Calculated electron affinity, band gap and ionisation energy of films with (110) faces

Below are 14 films with (110) faces with their electron affinity, band gap and ionisation energy. The values come from calculations with PBE, run in VASP.

```
crystal         crystal structure                    film  electron affinity (eV)  band gap (eV)  ionisation energy (eV)
MgZn2CdO4(110)               Amm2                   7.7 Å                     4.6          0.636                   5.278
Cd5Te3S2(110)                   –  12 Å, S at the surface                     4.6          0.809                   5.416
CdS(110)              zinc blende                  12.4 Å                     4.5          1.483                   6.002
SiS2(110)                   I-42d                  11.4 Å                     4.3          2.465                   6.769
Si3GeC2(110)               C222_1                   9.1 Å                     4.1          0.490                   4.630
GeSn(110)             zinc blende         6.5 Å, H-capped                     3.8          0.836                   4.676
Ga2InP3(110)               Cmc2_1                  11.7 Å                     3.8          1.495                   5.285
In2BiSb(110)                    –  9 Å, Bi at the surface                     3.7          0.520                   4.174
SiC(110)              zinc blende        20.1 Å, H-capped                     3.5          1.546                   5.057
AlHO2(110)                   Pnma                   4.1 Å                     2.7          3.930                   6.584
K4Na2Te3(110)                   –   8 Å, K at the surface                     1.8          1.768                   3.538
NaLaO2(110)              I4_1/amd                   6.8 Å                     1.7          1.946                   3.676
LiH(110)                rock salt                  14.2 Å                     1.4          3.008                   4.377
CsKF2(110)                 P4/mmm                   5.8 Å                     0.9          4.309                   5.163
```

The largest value of the band gap is 4.309 eV, for CsKF2(110). The smallest is 0.490 eV, for Si3GeC2(110). Crystals with a larger band gap mostly have a smaller electron affinity. Compare CdS(110) and In2BiSb(110). CdS(110) has a larger band gap, 1.483 eV against 0.520 eV. Yet its electron affinity is larger, 4.5 eV against 3.7 eV.